Calculations with CP2K at the PBE level yielded the defect formation energy and gap between filled and empty levels reported below for 12 point defects in crystals that contain silicon.

| crystal | crystal structure | defect | defect formation energy (eV) | gap between filled and empty levels (eV) |
|---|---|---|---|---|
| Si3Ge5 | P-42m | Si vacancy (site 1 of 2), −1% biaxial strain in the (001) plane, cell of 31 atoms | 2.505 | 0.000 |
| TiSiO4 | Cmmm | Ti-on-Si antisite, −2% biaxial strain in the (001) plane, cell of 24 atoms | -1.076 | 1.409 |
| SiGe2SnO8 | Pmmm | O vacancy (next to 1 Si), cell of 35 atoms | 2.921 | 1.522 |
| SiGe5N8 | R-3m | O interstitial, cell of 29 atoms | 2.459 | 1.212 |
| Si2Ge | Imm2 | Si-on-Ge antisite, cell of 30 atoms | -0.069 | 0.720 |
| SiSn3O8 | Cmmm | O vacancy (next to 1 Si), cell of 23 atoms | 3.182 | 1.656 |
| Mg2SiGeN4 | Pc | N vacancy (site 3 of 4), cell of 31 atoms | 3.998 | 0.344 |
| SiGe | Pmm2 | Ge vacancy (next to 1 Ge and 3 Si), cell of 31 atoms | 3.361 | 0.000 |
| Si3SnC4 | P-43m | C-on-Si antisite, cell of 32 atoms | 4.262 | 1.759 |
| Co4Si3Ge | R3 | Si-on-Ge antisite, cell of 32 atoms | -0.991 | 0.000 |
| Si6Ge7Sn | R3m | Ge vacancy (site 7 of 7), cell of 41 atoms | 2.537 | 0.000 |
| Si7Ge | P-4m2 | Ge interstitial, −3% biaxial strain in the (001) plane, cell of 33 atoms | 3.624 | 0.000 |

The 9 crystals that contain germanium have a mean gap between filled and empty levels of 0.422 eV, while the remaining ones average 1.608 eV. The defect formation energy does not follow the gap between filled and empty levels in any evident way across this set.